## Crystals of two elements: calculated effective electron mass, density, band gap and volume per atom

The following table summarises the effective electron mass, density, band gap and volume per atom of 11 crystals of two elements, each calculated with PBEsol+D3(BJ) as implemented in GPAW 26.7.0.

\begin{tabular}{lrrrr}
\hline
crystal & electron mass (mₑ) & density (g/cm³) & band gap (eV) & volume per atom (Å³) \\
\hline
LiF (rock salt) & 0.89 & 2.69 & 9.09 & 8.012 \\
NaF (rock salt) & 0.55 & 2.93 & 6.41 & 11.916 \\
BaCl2 (Pnma) & 0.65 & 4.22 & 4.76 & 27.280 \\
AlN (wurtzite) & 0.30 & 3.29 & 4.20 & 10.356 \\
CaI2 (Pnnm) & 0.61 & 4.32 & 3.18 & 37.648 \\
CdF2 (fluorite) & 0.37 & 6.53 & 2.98 & 12.750 \\
LiO (P6\_3/mmc) & 0.93 & 2.40 & 2.26 & 7.946 \\
B6O (R-3m) & 0.34 & 2.67 & 1.88 & 7.184 \\
GaN (wurtzite) & 0.16 & 5.96 & 1.84 & 11.658 \\
ZnTe (zinc blende) & 0.09 & 5.98 & 1.44 & 26.808 \\
Al2Se3 (R3) & 0.18 & 4.15 & 1.29 & 23.252 \\
\hline
\end{tabular}

In most cases, a larger band gap goes together with a larger effective electron mass. NaF is an exception to this trend: its band gap is larger than that of LiO (6.41 eV against 2.26 eV), yet its effective electron mass is smaller (0.55 mₑ against 0.93 mₑ). The tendency is broken again by AlN and CdF2. For AlN we find a larger band gap than for CdF2, namely 4.20 eV against 2.98 eV, and yet an effective electron mass of 0.30 mₑ, which is smaller than the 0.37 mₑ found for CdF2. If the table is split into the 3 crystals that contain fluorine and the others, the mean band gap is 6.16 eV for the first group and 2.61 eV for the second.